Films with (11-20) faces: ionisation energy, band gap and electron affinity

Here are the ionisation energy, band gap and electron affinity of 6 films with (11-20) faces, as obtained from PBEsol+D3(BJ) calculations with PySCF 2.15.1. These runs start from structures that had already been relaxed with PBEsol.

```
crystal             crystal structure    film  ionisation energy (eV)  band gap (eV)  electron affinity (eV)
HgCdTe2(11-20)                   P3m1   9.2 Å                     5.1           1.34                   3.804
HgPbTeS(11-20)                    R3m   9.6 Å                     5.0           1.28                   3.687
Al2In3As2P3(11-20)                R3m   8.2 Å                     5.4           1.24                   4.167
Al2AsP(11-20)                     R3m  17.7 Å                     5.4           0.89                   4.499
Cd2AsCl(11-20)                   P3m1   8.9 Å                     5.1           0.69                   4.409
Al3In2P5(11-20)                   R3m   6.0 Å                     5.6           0.51                   5.041
```

Of all entries, Al3In2P5(11-20) has the highest ionisation energy (5.6 eV), while the ionisation energy of HgPbTeS(11-20) is lowest (5.0 eV). There is a tendency for the electron affinity to be larger where the ionisation energy is higher. The trend breaks for Al2In3As2P3(11-20) and Cd2AsCl(11-20). Although Al2In3As2P3(11-20) has the higher ionisation energy of the two (5.4 eV and 5.1 eV), its electron affinity is smaller, at 4.167 eV against 4.409 eV.